Table of density of states near the Fermi level and substitution energy for silver-doped crystals

Below, 10 silver-doped crystals are listed together with their density of states near the Fermi level and substitution energy. All values were obtained from calculations with PBE in VASP 6.6.1.

\begin{tabular}{lrrrr}
\hline
crystal & crystal structure & defect & DOS within 0.4 eV of the Fermi level (states/eV per atom) & substitution energy (eV) \\
\hline
CoCuSi4 & R-3m & Ag-doped, cell of 24 atoms & 0.293 & 1.306 \\
Cu5Au2Pd & P4/mmm & Ag-doped, cell of 32 atoms & 0.289 & 0.359 \\
TiTa2NbC4 & R3m & Ag-doped, cell of 32 atoms & 0.366 & 7.194 \\
MgRuSn4 & I4/mcm & Ag-doped, cell of 24 atoms & 0.242 & 0.555 \\
Mg6AlSn & P-6m2 & Ag-doped, cell of 24 atoms & 0.423 & -0.170 \\
ZrTi3Si4 & Pm & Ag-doped, cell of 32 atoms & 0.467 & 3.145 \\
GaHg2PtPb2 & R-3m & Ag-doped, cell of 24 atoms & 0.378 & 0.708 \\
CuOsO3 & R-3c & Ag-doped, cell of 40 atoms & 0.702 & 1.098 \\
CuAu4 & R-3m & Ag-doped, cell of 35 atoms & 0.307 & -0.153 \\
Li3Al2Pd3 & Pmm2 & Ag-doped, cell of 32 atoms & 0.401 & 0.810 \\
\hline
\end{tabular}

Among the crystals listed, Ag-doped TiTa2NbC4 has the highest substitution energy, at 7.194 eV, and Ag-doped Mg6AlSn the lowest, at -0.170 eV. Within this set, the substitution energy gives no clear indication of the density of states near the Fermi level. All defects are taken as neutral. Their energies are given for atoms exchanged with the pure elements.